**Table of mean nearest-neighbour distance, effective hole mass and formation energy for crystals that contain sulfur**

The table lists the mean nearest-neighbour distance, effective hole mass and formation energy of 12 crystals that contain sulfur, calculated with r2SCAN in VASP.

| crystal | mean nearest-neighbour distance (Å) | hole mass (mₑ) | formation energy (eV/atom) |
|---|---|---|---|
| Cd5Se2S3 (Cm) | 2.57 | 0.3 | -0.77 |
| Zn3Se2S (I-4m2) | 2.40 | 0.3 | -0.88 |
| Ba4Ge2Te3Se4S (Pm) | 2.65 | 0.6 | -1.49 |
| Mg3Zn2Hg3S8 (C2/m) | 2.40 | 0.6 | -0.83 |
| KNbS3 (R3m) | 2.50 | 0.7 | -1.18 |
| TaCu3Se2S2 (Cmm2) | 2.35 | 0.7 | -0.67 |
| ZnCdHgS3 (C2) | 2.42 | 0.7 | -0.54 |
| Mg5PbTeSe4S (Cm) | 2.59 | 0.9 | -1.21 |
| Ag2GeS3 (Cmc2_1) | 2.31 | 1.0 | -0.30 |
| Cd3PbS4 (R3m) | 2.58 | 1.2 | -0.69 |
| Ag4SeSO8 (F222) | 1.80 | 1.4 | -0.79 |
| ZrGe2S2O4 (P1) | 1.87 | 1.7 | -1.78 |

The formation energy shows no clear dependence on the mean nearest-neighbour distance in these data. Of these crystals, Ag2GeS3 has the highest formation energy, at -0.30 eV/atom, and ZrGe2S2O4 the lowest formation energy, at -1.78 eV/atom.